Below are calculated values of the gap between filled and empty levels and maximum atomic spin moment for 9 point defects in crystals that contain silicon. The method is TASK, and the program is GPAW. The crystal structures had been relaxed with r2SCAN before these calculations.

| crystal | crystal structure | defect | gap between filled and empty levels (eV) | max. spin moment of an atom (μB) |
|---|---|---|---|---|
| NaLiSiH6 | F-43m | H vacancy, cell of 35 atoms | 1.466 | 0.16 |
| SiC | P6_3mc | W-doped, cell of 32 atoms | 0.468 | 1.38 |
| SiO2 | P4_2/mnm | P-doped, cell of 24 atoms | 0.346 | 0.43 |
| SiN2 | Pa-3 | Sb-doped, cell of 24 atoms | 0.342 | 0.25 |
| HfTi2Si3C6 | P31m | 16.7% B | 0.016 | 0.23 |
| SiS2 | I-42d | Mn-doped, cell of 24 atoms | 0.000 | 3.48 |
| Si9Ge | Cm | Si vacancy (site 8 of 9), cell of 29 atoms | 0.000 | 0.20 |
| SiGe | zinc blende | Nb-doped, cell of 54 atoms | 0.000 | 0.87 |
| HfSiC2 | R3m | Hf vacancy, cell of 27 atoms | 0.000 | 0.29 |

The maximum atomic spin moment is largest for Mn-doped SiS2, with 3.48 μB. It is smallest for the H vacancy in NaLiSiH6, with 0.16 μB. No clear link between the maximum atomic spin moment and the gap between filled and empty levels can be seen here.